8 crystals that contain oxygen are listed below with their density, Fermi velocity and mean nearest-neighbour distance. All values were calculated with PBEsol in SIESTA.

| crystal | density (g/cm³) | mean Fermi velocity (×10⁵ m/s) | mean nearest-neighbour distance (Å) |
|---|---|---|---|
| PdO (rock salt) | 9.17 | 6.6 | 2.229 |
| W2CO (P-6m2) | 15.35 | 5.5 | 2.189 |
| PdO (zinc blende) | 7.37 | 3.1 | 2.077 |
| MnO (P4_2/mmc) | 5.34 | 2.9 | 1.942 |
| ZnCuO2 (P3m1) | 5.77 | 2.2 | 1.946 |
| SnO2 (fluorite) | 7.40 | 1.5 | 2.223 |
| AlCuO2 (R3m) | 4.62 | 1.3 | 1.827 |
| AlAuO2 (R3m) | 8.48 | 1.0 | 1.896 |

Of all entries, PdO (rock salt) shows the highest Fermi velocity (6.6 ×10⁵ m/s) and AlAuO2 the lowest Fermi velocity (1.0 ×10⁵ m/s). Where the Fermi velocity is higher, the mean nearest-neighbour distance is usually larger too. One case against the trend: for PdO (zinc blende) the Fermi velocity is 3.1 ×10⁵ m/s and the mean nearest-neighbour distance is 2.077 Å, for SnO2 the Fermi velocity is 1.5 ×10⁵ m/s and the mean nearest-neighbour distance is 2.223 Å. The higher Fermi velocity here comes with the smaller mean nearest-neighbour distance.